Computed band gap, ionisation energy and electron affinity of films that contain oxygen

The table lists the band gap, ionisation energy and electron affinity of 7 films that contain oxygen, calculated with HSE06@PBE in GPAW 26.7.0. Prior to these calculations, the structures were relaxed with r2SCAN.

| crystal | crystal structure | film | band gap (eV) | ionisation energy (eV) | electron affinity (eV) |
|---|---|---|---|---|---|
| SnO2(001) | Pbcn | 13.1 Å | 2.11 | 8.6 | 6.46 |
| GeSnO4(010) | Cmmm | 10.0 Å | 2.54 | 8.5 | 5.92 |
| NaSbO3(11-20) | R-3 | 8.0 Å | 3.71 | 8.2 | 4.54 |
| ZrHfO4(010) | Pc | 10.1 Å | 5.26 | 8.2 | 2.95 |
| BaWO4(110) | I4_1/amd | 8.5 Å | 6.09 | 8.3 | 2.17 |
| LaLuO3(11-20) | P3m1 | 5.6 Å | 4.04 | 5.3 | 1.29 |
| CaSO4(100) | Cmcm | 10.5 Å | 7.47 | 8.7 | 1.25 |

- A larger electron affinity is, in most cases, accompanied by a smaller band gap.
- Compared with LaLuO3(11-20), ZrHfO4(010) has a larger electron affinity (2.95 eV against 1.29 eV) but a larger band gap (5.26 eV against 4.04 eV), contrary to the trend.
- The band gap is largest for CaSO4(100) (7.47 eV) and smallest for SnO2(001) (2.11 eV).